The table below lists the mean nearest-neighbour distance and formation energy of 14 crystals of space group Cm, all calculated with PBE in GPAW. It should be kept in mind that such calculations do not tell whether every one of these crystals can be made. Several exist only on paper.

| crystal | mean nearest-neighbour distance (Å) | formation energy (eV/atom) |
|---|---|---|
| ZrSiN2O | 1.788 | -1.682 |
| Si4C | 2.049 | 0.143 |
| Ti3Ge3SnC | 2.278 | -0.106 |
| Al2GaP3 | 2.387 | -0.561 |
| Pt2Sn2SeS7 | 2.448 | -0.394 |
| ZnFePBr | 2.450 | -0.099 |
| Si5Ge8Sn3 | 2.470 | 0.064 |
| SiGe11 | 2.474 | 0.008 |
| Zn4TeSe3 | 2.498 | -0.635 |
| Si3Ge4Sn3 | 2.525 | 0.090 |
| W2MoSi4Ge2 | 2.617 | -0.239 |
| TaAl6Cu2Mo2 | 2.626 | -0.155 |
| La2Ga3Ir2Sb3 | 2.661 | -0.626 |
| AlGaIn8Sb10 | 2.793 | -0.134 |

At the upper end of the range of formation energy lies Si4C with 0.143 eV/atom, and at the lower end ZrSiN2O with -1.682 eV/atom. No clear relation between the mean nearest-neighbour distance and the formation energy is apparent in this table. Splitting the table into the 5 crystals that contain germanium and the rest gives mean values of formation energy of -0.037 eV/atom and -0.460 eV/atom, respectively.